The table lists density and bulk modulus for 13 crystals of space group Cmm2, all computed with PBEsol in the unnamed code.

```
crystal,density (g/cm³),bulk modulus (GPa)
Si5Sn2Pb,4.788,64
Si5Sn2C,4.011,87
SiGePb2O8,7.981,178
TaNbMo2,11.822,234
HfSiGe2O8,6.779,237
AlGa3Bi2As2,6.184,53
WSiGe2O8,6.936,192
SiGe2PbO8,6.982,212
Ba3Ti2SnO9,6.489,142
Cs3Rb3IBr2Cl3,4.139,17
Mg2TaSb3O12,6.380,175
Cs3Rb3I2BrCl3,4.177,16
Nb2VWO8,6.870,255
```

Nb2VWO8 has the highest bulk modulus (255 GPa), Cs3Rb3I2BrCl3 the lowest (16 GPa). A higher density usually goes with a higher bulk modulus. One exception is SiGePb2O8. Its density is higher than that of HfSiGe2O8 (7.981 g/cm³ vs 6.779 g/cm³), but its bulk modulus is lower (178 GPa vs 237 GPa). A further case is TaNbMo2, whose density of 11.822 g/cm³ is higher than the 6.870 g/cm³ of Nb2VWO8, even though its bulk modulus of 234 GPa is lower than the 255 GPa of Nb2VWO8. Mean bulk modulus: 199 GPa for the 7 crystals that contain oxygen, 78 GPa for the others.